Mean nearest-neighbour distance and density of crystals of two elements

Below you'll find mean nearest-neighbour distance and density for 8 crystals of two elements. These are calculated values. I used VASP with r2SCAN. The mean atomic mass only depends on the formula. It isn't one of the calculated values.

```
crystal           mean nearest-neighbour distance (Å)  density (g/cm³)  mean atomic mass (u)
AlIn (Cmmm)                                    3.0950              5.5                    71
SnTe (R3m)                                     3.0829              6.3                   123
Al2Cd (I4/mmm)                                 2.8544              5.1                    55
CuSe (rock salt)                               2.5523              7.1                    71
MgSi2 (R-3m)                                   2.5364              2.3                    27
SiGe3 (R3m)                                    2.4170              4.6                    61
Si9Ge5 (C2)                                    2.3759              3.5                    44
Ga4C (Pm-3m)                                   2.3309              6.1                    58
```

There is a rough trend. A higher density mostly comes with a higher mean atomic mass. The trend breaks for Al2Cd and SiGe3. Their densities are 5.1 g/cm³ and 4.6 g/cm³, their mean atomic masses 55 u and 61 u. So Al2Cd has the higher density but a lower mean atomic mass.

SiGe3 comes out less dense than Al2Cd. Its atoms are heavier, but its volume per atom is larger: 22.128 Å³ against 18.201 Å³. That is the whole reason. Of all these crystals, CuSe has the highest density and MgSi2 the lowest. The values are 7.1 g/cm³ and 2.3 g/cm³.